# Table of volume per atom and maximum zone-centre phonon frequency without LO shift for crystals of space group I-4m2

This table lists volume per atom and maximum zone-centre phonon frequency without LO shift for 8 crystals of space group I-4m2. All values were calculated with MACE-MPA-0 in MACE.

| crystal | volume per atom (Å³) | max. phonon at Γ, no LO shift (cm⁻¹) |
|---|---|---|
| LaGeSn | 27.56 | 189.98 |
| Zn3Se2S | 22.53 | 275.83 |
| Ag3Pd3Sb2 | 18.14 | 148.76 |
| Ga5AsP2N2 | 17.40 | 378.93 |
| NbAl2Pt | 15.63 | 315.90 |
| MgGaCu2 | 14.42 | 278.78 |
| AlNiCu | 14.35 | 279.27 |
| HfNbSiGeO8 | 11.33 | 951.14 |

The volume per atom ranges from 11.33 Å³ for HfNbSiGeO8 to 27.56 Å³ for LaGeSn. Where the volume per atom is larger, the maximum zone-centre phonon frequency without LO shift is usually lower. Compare Ga5AsP2N2 with MgGaCu2. The volume per atom of Ga5AsP2N2, 17.40 Å³, is larger than the 14.42 Å³ of MgGaCu2. The maximum zone-centre phonon frequency without LO shift of Ga5AsP2N2, 378.93 cm⁻¹, is higher than the 278.78 cm⁻¹ of MgGaCu2. This goes against the tendency.